This table covers 8 crystals that contain oxygen. It shows the maximum zone-centre phonon frequency without LO shift, elastic constant C13 and elastic constant C12 of each. The values were computed with MACE-MPA-0, using MACE.

| crystal | max. phonon at Γ, no LO shift (cm⁻¹) | C13 (GPa) | C12 (GPa) |
|---|---|---|---|
| ScGaN2O8 (P-4) | 907.8 | 32.89 | 16.19 |
| HfNbGe2O8 (I-4m2) | 831.9 | 138.75 | 76.04 |
| Al2CuAgO4 (P-6m2) | 731.9 | 77.45 | 88.02 |
| Ba2AlSbO6 (P4/mmm) | 650.3 | 92.65 | 88.91 |
| LaSmCuO4 (I4mm) | 482.4 | 69.70 | 127.42 |
| Ni2PtTeO6 (R3) | 583.9 | 114.31 | 140.79 |
| Lu4Y2O9 (R3) | 566.0 | 106.49 | 150.23 |
| ZrNb2GeO8 (I-42m) | 667.1 | 120.37 | 175.98 |

Crystals with a higher elastic constant C12 mostly have a lower maximum zone-centre phonon frequency without LO shift. This is a tendency, not a strict rule. Compare ZrNb2GeO8 with LaSmCuO4. The elastic constant C12 is higher for ZrNb2GeO8, at 175.98 GPa against 127.42 GPa. The maximum zone-centre phonon frequency without LO shift of ZrNb2GeO8, 667.1 cm⁻¹, is nevertheless higher than that of LaSmCuO4, 482.4 cm⁻¹. The maximum zone-centre phonon frequency without LO shift ranges from 482.4 cm⁻¹ to 907.8 cm⁻¹. The low end is LaSmCuO4. The high end is ScGaN2O8.